The table lists the maximum gap near the Fermi level and distance to the site's neighbours of 10 point defects in crystals that contain sulfur, all calculated with LAK in VASP.

```
crystal,crystal structure,defect,max. gap near the Fermi level (eV),mean distance to neighbours (Å)
ZnS,wurtzite,25% Ga,1.44,2.53
Bi2S3,–,"16.7% P, sheet",1.31,2.74
LaCuSO,Cmme,"25% Mg, +0.5% biaxial strain in the (110) plane",2.38,2.43
Mg4TeS3,P3m1,"I-doped, cell of 32 atoms",1.01,3.05
SnS2,Fd-3m,25% Mg,1.75,2.60
Bi2S2O,–,"12.5% P, sheet",1.26,2.60
GeS2,–,"25% In, sheet",1.96,2.47
PdS,P4_2/m,6.25% Au,0.23,2.40
Pb6SeS5,C2/m,16.7% Bi,1.21,2.98
Rb2S,antifluorite,25% I,1.86,3.75
```

Knowing the maximum gap near the Fermi level of a crystal here tells little about its distance to the site's neighbours. Of all entries, Rb2S with 25% I shows the largest distance to the site's neighbours (3.75 Å), while PdS with 6.25% Au shows the smallest (2.40 Å).